### Elastic constant C13, elastic constant C44 and c-axis phonon-limited electron mobility at 300 K for crystals of three elements: calculated values

The table below gives the elastic constant C13, elastic constant C44 and c-axis phonon-limited electron mobility at 300 K of 17 crystals of three elements, as calculated with PBEsol in Quantum ESPRESSO 7.5. For the mobility, the bands were fitted to HSE06 in VASP, and the electron–phonon couplings come from a GGA in Quantum ESPRESSO.

| crystal | structure | C13 (GPa) | C44 (GPa) | c-axis phonon-limited electron mobility at 300 K (cm²/(V s)) |
|---|---|---|---|---|
| Al2InN3 | P3m1 | 88.68 | 68.67 | 927.6 |
| AlGa2N3 | P-3m1 | 82.97 | 143.99 | 643.1 |
| LiPN2 | I-42d | 117.13 | 152.81 | 287.7 |
| Cd2TeS | P-4m2 | 43.58 | 19.44 | 673.6 |
| MgZnO2 | P-6m2 | 101.03 | 83.97 | 196.4 |
| AlInAs2 | R3m | 35.30 | 28.24 | 1813.8 |
| MgZnSe2 | P3m1 | 37.25 | 15.25 | 412.5 |
| AlGa2N3 | P3m1 | 86.69 | 93.83 | 1328.0 |
| MgCdS2 | P3m1 | 44.74 | 15.20 | 224.1 |
| Al2SbAs | P-4m2 | 46.19 | 42.68 | 1399.8 |
| KRhO2 | R-3m | 72.38 | 60.71 | 16.2 |
| B3SbAs2 | P3m1 | 40.01 | 98.96 | 816.7 |
| GaBP2 | P3m1 | 41.62 | 66.25 | 484.4 |
| RbYS2 | R-3m | 26.20 | 28.23 | 28.3 |
| AlGa2N3 | I-4m2 | 152.56 | 158.61 | 1239.8 |
| MgZnO2 | R-3m | 98.82 | 69.15 | 253.9 |
| B2SbP | R3m | 42.37 | 98.15 | 600.5 |

No clear tendency is found when the c-axis phonon-limited electron mobility at 300 K is compared with the elastic constant C44 in this set. The c-axis phonon-limited electron mobility at 300 K is highest for AlInAs2 (1813.8 cm²/(V s)) and lowest for KRhO2 (16.2 cm²/(V s)).